Calculations with PBEsol in Quantum ESPRESSO provided the density, volume per atom and band gap of 14 crystals of space group C2, which are summarized in the table below. Unlike the other columns, the mean atomic mass is taken from the formula and not from the calculations.

| crystal | density (g/cm³) | volume per atom (Å³) | mean atomic mass (u) | band gap (eV) |
|---|---|---|---|---|
| Hf5TiMo2N4 | 11.71 | 14.042 | 99 | 0.00 |
| Al8CoCu3 | 4.56 | 14.112 | 39 | 0.00 |
| AlB2BiO6 | 4.16 | 14.126 | 35 | 4.08 |
| TiMoSi2Ge2 | 6.67 | 14.321 | 58 | 0.00 |
| ZrHfTi2O8 | 5.36 | 12.751 | 41 | 2.56 |
| HfTi | 9.79 | 19.201 | 113 | 0.00 |
| Fe3Ni3C2 | 7.95 | 9.601 | 46 | 0.00 |
| Al2BBiO6 | 5.14 | 11.939 | 37 | 3.47 |
| SiGeSn2O8 | 4.12 | 15.659 | 39 | 2.65 |
| Ge4PbO9 | 5.97 | 12.756 | 46 | 3.67 |
| Os2N3F3 | 8.19 | 12.147 | 60 | 0.00 |
| ZrHfTi2Si4Ge4 | 6.76 | 15.717 | 64 | 0.00 |
| Ga2Cd4AgAuO8 | 7.17 | 14.791 | 64 | 0.00 |
| Sc2BiSbS4 | 4.86 | 23.428 | 69 | 0.00 |

Of all entries, SiGeSn2O8 shows the lowest density, 4.12 g/cm³, and Hf5TiMo2N4 the highest, 11.71 g/cm³. The mean atomic mass and the density tend to rise together: a higher mean atomic mass usually comes with a higher density. Against this trend, Sc2BiSbS4 has a higher mean atomic mass than Fe3Ni3C2 (69 u versus 46 u), and still the density of Sc2BiSbS4 is lower: 4.86 g/cm³ against 7.95 g/cm³. Sc2BiSbS4 has the heavier atoms, yet it is less dense than Fe3Ni3C2. The explanation is the volume per atom: 23.428 Å³ for Sc2BiSbS4 and 9.601 Å³ for Fe3Ni3C2. Dividing mass by volume, the larger volume of Sc2BiSbS4 gives it the lower density. If the table is split into the 4 crystals that contain hafnium and the remainder, the mean density is 8.40 g/cm³ in the first group and 5.88 g/cm³ in the second.